# Computed work function and density of states near the Fermi level of films with (001) faces

Below you will find 8 films with (001) faces with their work function and density of states near the Fermi level, all of them computed with PBE in CP2K. The relaxation of the structures was done separately, with LDA, before these calculations.

```
crystal       crystal structure    film  work function (eV)  DOS within 0.2 eV of the Fermi level (states/eV per atom)
NbC(001)              rock salt  13.3 Å                 3.8                                                        0.3
TiN(001)              rock salt   6.3 Å                 2.7                                                        0.4
Ni2SiGe(001)               P2_1   4.6 Å                 4.7                                                        0.4
TiVSi4(001)                P2/c   5.8 Å                 4.8                                                        0.6
TiSi2(001)                 Fddd   4.2 Å                 4.0                                                        0.7
CuS2(001)                  Pa-3   5.7 Å                 5.2                                                        0.8
Zr2Au(001)               I4/mmm  22.8 Å                 4.1                                                        0.8
RhRu2(001)                 C2/c  10.6 Å                 5.2                                                        1.2
```

As a rule, a larger work function goes with a higher density of states near the Fermi level in this table, with some exceptions. Compare Ni2SiGe(001) and TiSi2(001): the work function is larger for Ni2SiGe(001) (4.7 eV, against 4.0 eV), but the density of states near the Fermi level is lower (0.4 states/eV per atom, against 0.7 states/eV per atom). The same happens with TiVSi4(001) and Zr2Au(001). Although TiVSi4(001) has a larger work function than Zr2Au(001) (4.8 eV versus 4.1 eV), it has a density of states near the Fermi level of 0.6 states/eV per atom, which is lower than the 0.8 states/eV per atom found for Zr2Au(001). The lowest density of states near the Fermi level belongs to NbC(001), at 0.3 states/eV per atom. The highest belongs to RhRu2(001), at 1.2 states/eV per atom.